Lattice parameter a, elastic constant C11, shear modulus and elastic constant C44 of crystals of space group R3c that contain oxygen

We ran PET-OMAD-S calculations in UPET for 10 crystals of space group R3c that contain oxygen. The table shows the resulting lattice parameter a, elastic constant C11, shear modulus and elastic constant C44.

| crystal | a (Å) | C11 (GPa) | shear modulus (GPa) | C44 (GPa) |
|---|---|---|---|---|
| NaNbO3 | 5.4980 | 204.1 | 52.71 | 41.27 |
| AlBiO3 | 5.3653 | 296.6 | 74.91 | 64.37 |
| AlInO3 | 5.1518 | 362.5 | 95.01 | 88.87 |
| ScAlO3 | 5.0647 | 371.5 | 99.55 | 101.90 |
| NiBiO3 | 5.4182 | 238.7 | 48.58 | 50.69 |
| GaInO3 | 5.2675 | 317.6 | 74.81 | 64.61 |
| LiTaO3 | 5.1372 | 229.5 | 89.33 | 96.69 |
| AlGaO3 | 4.8905 | 414.6 | 120.85 | 108.70 |
| LiOsO3 | 5.0228 | 257.1 | 77.91 | 99.69 |
| ScGaO3 | 5.1655 | 317.2 | 76.64 | 78.18 |

Of all entries, NaNbO3 has the largest lattice parameter a, 5.4980 Å. AlGaO3 has the smallest one, 4.8905 Å. The lattice parameter a and the elastic constant C44 tend to move in opposite directions. The tendency does not hold for ScAlO3 compared with LiOsO3. ScAlO3 has the larger lattice parameter a, 5.0647 Å against 5.0228 Å. Its elastic constant C44 of 101.90 GPa is still higher than the 99.69 GPa of LiOsO3.